# Formation energy, volume per atom and density computed for a set of crystals that contain lutetium

The values of formation energy, volume per atom and density shown here for 12 crystals that contain lutetium were obtained from calculations with PBEsol, run in ABINIT. The mean atomic mass depends only on the formula of a crystal and is therefore not part of the calculated results.

| crystal | structure | mean atomic mass (u) | formation energy (eV/atom) | volume per atom (Å³) | density (g/cm³) |
|---|---|---|---|---|---|
| LuAu | CsCl type | 186.0 | -0.864 | 21.0 | 14.698 |
| Lu2O3 | P-3m1 | 79.6 | -3.551 | 13.0 | 10.189 |
| LuBiO4 | C2/c | 74.7 | -2.029 | 12.6 | 9.816 |
| NaLu2AgO4 | I-4m2 | 68.1 | -2.496 | 13.1 | 8.622 |
| NaLu2CuO4 | I-4m2 | 62.6 | -2.514 | 12.5 | 8.330 |
| LuCuIN | P3m1 | 94.9 | -0.874 | 19.4 | 8.119 |
| LuScO3 | P3m1 | 53.6 | -3.536 | 11.7 | 7.635 |
| LuMg | CsCl type | 99.6 | -0.021 | 24.9 | 6.653 |
| LuVO4 | I4_1/amd | 48.3 | -3.058 | 12.6 | 6.370 |
| LuYAl2O6 | R3 | 41.4 | -3.201 | 11.1 | 6.207 |
| LuYScAlO6 | R3 | 43.2 | -3.404 | 11.7 | 6.130 |
| Li2LuYF8 | I-4 | 35.8 | -3.799 | 11.6 | 5.123 |

As a rule, though not without exceptions, the mean atomic mass is higher for crystals whose volume per atom is larger. A departure from this pattern is seen for LuVO4 and NaLu2CuO4. Their volumes per atom are 12.6 Å³ and 12.5 Å³, so LuVO4 has the larger volume per atom, but the mean atomic masses are 48.3 u and 62.6 u, so the mean atomic mass of LuVO4 is lower. Of the crystals in the table, 8 contain oxygen. Their mean volume per atom is 12.3 Å³, against 19.2 Å³ for the others. Among these crystals, LuMg has the largest volume per atom, 24.9 Å³, and LuYAl2O6 has the smallest, 11.1 Å³.